**Calculated density and volume per atom for crystals that contain mercury**

Using LAMMPS, the density and volume per atom of the 10 crystals that contain mercury collected in this table were computed with Stillinger-Weber. The column of mean atomic masses is derived from the formulas rather than computed.

| crystal | structure | density (g/cm³) | mean atomic mass (u) | volume per atom (Å³) |
|---|---|---|---|---|
| Hg2TeS | P3m1 | 8.03 | 140.2 | 29.0 |
| CdHg2Te2S | P3m1 | 7.25 | 133.5 | 30.6 |
| Zn3CdHg4Te8 | Cm | 7.00 | 133.2 | 31.6 |
| HgZnTe2 | Cm | 7.00 | 130.3 | 30.9 |
| Cd3HgTe3Se | Cm | 6.42 | 124.9 | 32.3 |
| Cd5HgTe5Se | Cm | 6.24 | 123.3 | 32.8 |
| Cd4Hg2Se5S | P3m1 | 6.47 | 106.5 | 27.3 |
| Zn2Hg2SeS3 | P3m1 | 6.35 | 88.4 | 23.1 |
| ZnCd4HgS6 | Pm | 5.24 | 75.7 | 24.0 |
| Zn3HgSeS3 | Pm | 5.42 | 71.5 | 21.9 |

Across the table, the density ranges from 5.24 g/cm³ for ZnCd4HgS6 to 8.03 g/cm³ for Hg2TeS. Crystals with a higher density tend to have a higher mean atomic mass as well. Compared with Cd3HgTe3Se, Cd4Hg2Se5S has a higher density (6.47 g/cm³ vs. 6.42 g/cm³) and still a lower mean atomic mass (106.5 u vs. 124.9 u), contrary to the trend. On average, crystals that contain tellurium (6 of them) show a density of 6.99 g/cm³, and the others one of 5.87 g/cm³.